This table collects calculated Young's modulus, bulk modulus and volume per atom for 10 crystals that contain palladium. The calculations used SevenNet-l3i5 and were carried out in SevenNet.

```
crystal,Young's modulus (GPa),bulk modulus (GPa),volume per atom (Å³)
Fe2Pd3Pt3 (Fmm2),133,217,14.7
PdRuSi2 (P2_1),125,213,13.5
Ni3Pd2RuSi3 (Amm2),150,200,12.6
Ni3Pd (Pmmn),146,192,12.1
Co2Ni2Pd (R-3m),213,191,11.8
Co2NiPd3Si3 (Pm),142,181,12.9
Fe3CoNiPd (Amm2),158,179,12.3
MnFe2Co5Pd4 (Pmm2),162,179,12.9
MnCoNiPd (Pmmm),168,139,12.7
BaPd2AsP (P4mm),60,60,22.4
```

The volume per atom ranges from 11.8 Å³ for Co2Ni2Pd to 22.4 Å³ for BaPd2AsP. Ranked by Young's modulus, the crystals largely fall in the reverse order in volume per atom, but the match is not exact. Compare MnFe2Co5Pd4 and Ni3Pd: the Young's modulus is 162 GPa for MnFe2Co5Pd4 and 146 GPa for Ni3Pd, so MnFe2Co5Pd4 has the higher Young's modulus. Its volume per atom is nevertheless larger, at 12.9 Å³ against 12.1 Å³. Likewise, MnCoNiPd has a higher Young's modulus than Fe3CoNiPd (168 GPa and 158 GPa), while its volume per atom of 12.7 Å³ is larger than the 12.3 Å³ found for Fe3CoNiPd. Of the crystals listed, 6 contain nickel. Their mean volume per atom is 12.4 Å³, while the others average 15.9 Å³.